The 8 point defects in crystals that contain sodium in the table below are compared by their maximum atomic spin moment and maximum gap near the Fermi level. Every entry is a calculated value, obtained with PBEsol as implemented in Quantum ESPRESSO 7.5.

\begin{tabular}{lrrrr}
\hline
crystal & crystal structure & defect & max. spin moment of an atom (μB) & max. gap near the Fermi level (eV) \\
\hline
NaH & rock salt & Na vacancy, cell of 31 atoms & 0.1 & 3.5 \\
Na2SiO3 & Cmc2\_1 & Na vacancy, cell of 35 atoms & 0.1 & 4.0 \\
NaBF4 & Cmcm & F vacancy (site 1 of 2), cell of 35 atoms & 0.1 & 5.1 \\
NaTi2BiO6 & R3 & Na vacancy, cell of 39 atoms & 0.1 & 2.3 \\
NaHO & P2\_1/m & 12.5\% F, +0.75\% biaxial strain in the (010) plane & 0.3 & 1.5 \\
NaCuO & I4/mmm & Ni-doped, cell of 36 atoms & 0.7 & 0.7 \\
Cs2NaAsO4 & P2\_1/m & As vacancy, cell of 31 atoms & 1.3 & 1.0 \\
K3NaS2O8 & P-3m1 & S vacancy, cell of 27 atoms & 1.5 & 2.3 \\
\hline
\end{tabular}

Crystals with a larger maximum atomic spin moment tend, on the whole, to have a smaller maximum gap near the Fermi level. One departure from the rule concerns the S vacancy in K3NaS2O8 and Ni-doped NaCuO. Although the S vacancy in K3NaS2O8 has the larger maximum atomic spin moment (1.5 μB, compared with 0.7 μB), its maximum gap near the Fermi level of 2.3 eV is larger than the 0.7 eV of Ni-doped NaCuO. The spread in maximum gap near the Fermi level is bounded by Ni-doped NaCuO, at 0.7 eV, and the F vacancy in NaBF4, at 5.1 eV.